## Crystals that contain molybdenum, calculated Drude plasma energy and elastic constant C12

This table gives 11 crystals that contain molybdenum with their Drude plasma energy and elastic constant C12, calculated in GPAW 26.7.0 with PBE.

```
crystal,structure,Drude plasma energy (eV),C12 (GPa)
MoSiC2,P-4m2,5.28,107.1
NbMo,CsCl type,8.22,134.9
HfMoC,P3m1,2.21,137.7
NbMo2,I4/mmm,7.21,141.9
TiMoC,P3m1,2.15,147.1
TaMo2,I4/mmm,6.85,148.6
NbWMo2,Heusler,7.49,151.2
TaWMo2,Heusler,7.28,159.1
WMo2,I4/mmm,7.87,173.0
WMo,CsCl type,7.35,177.4
AlRu2Mo,Heusler,3.64,203.3
```

AlRu2Mo has the highest elastic constant C12 at 203.3 GPa. MoSiC2 has the lowest elastic constant C12 at 107.1 GPa. Sorting by elastic constant C12 gives no clear trend in Drude plasma energy. For TiMoC and TaMo2, elastic constant C12 nearly matches (147.1 GPa vs 148.6 GPa), but Drude plasma energy does not (2.15 eV vs 6.85 eV).